Here we collect the mean nearest-neighbour distance and surface energy of 8 films with (110) faces. The values come from calculations with PBEsol, run in GPAW 26.7.0.

```
crystal        crystal structure    film  mean nearest-neighbour distance (Å)  surface energy (J/m²)
SnPbTe2(110)              P4/mmm   6.4 Å                               2.9312                  0.183
GeSnTeSe(110)               P4mm   5.9 Å                               2.6449                  0.183
GaBi(110)            zinc blende  17.9 Å                               2.7312                  0.429
Li3Ag(110)                 Fm-3m   6.8 Å                               2.6850                  0.680
BaCaSi4(110)              C222_1  13.0 Å                               2.6245                  0.765
Al2CuRh(110)              P4/mmm   8.4 Å                               2.5325                  1.574
AlWAs(110)                  I4mm   9.3 Å                               2.5913                  2.005
HfNiSi(110)         half-Heusler   4.0 Å                               2.3611                  2.404
```

The smallest mean nearest-neighbour distance belongs to HfNiSi(110) (2.3611 Å). The largest belongs to SnPbTe2(110) (2.9312 Å). There is an inverse trend between the surface energy and the mean nearest-neighbour distance. Crystals with a higher surface energy mostly show a smaller mean nearest-neighbour distance. GaBi(110) and GeSnTeSe(110) go against this trend. GaBi(110) has the higher surface energy of the two, 0.429 J/m² against 0.183 J/m². Yet its mean nearest-neighbour distance is larger: 2.7312 Å against 2.6449 Å.